### Crystals of space group P-31m compared by lattice parameter a and density

The table lists the lattice parameter a and density of 7 crystals of space group P-31m, which we calculate with PET-OMat-S+D3(BJ) in UPET. The mean atomic mass follows from the formula alone and is not a result of the calculations.

```
crystal     a (Å)  mean atomic mass (u)  density (g/cm³)
ZrHf2Se6     6.46                   102              7.0
BiI3         7.50                   147              5.8
Sc6GaIn2N9   5.54                    39              5.6
CaSb2O6      5.29                    42              5.2
SbI3         7.36                   126              5.1
AsI3         7.06                   114              5.1
MgSn2I6      7.59                   114              5.0
```

With 7.59 Å, MgSn2I6 tops the table in lattice parameter a, and CaSb2O6 comes last with 5.29 Å. In most cases, the crystal with the larger lattice parameter a also has the higher mean atomic mass. Compared with SbI3, MgSn2I6 has a larger lattice parameter a (7.59 Å against 7.36 Å) but a lower mean atomic mass (114 u against 126 u), contrary to the trend. In the series AsI3 7.06 Å, SbI3 7.36 Å, BiI3 7.50 Å, where only one element moves down its group, the lattice parameter a rises at every step.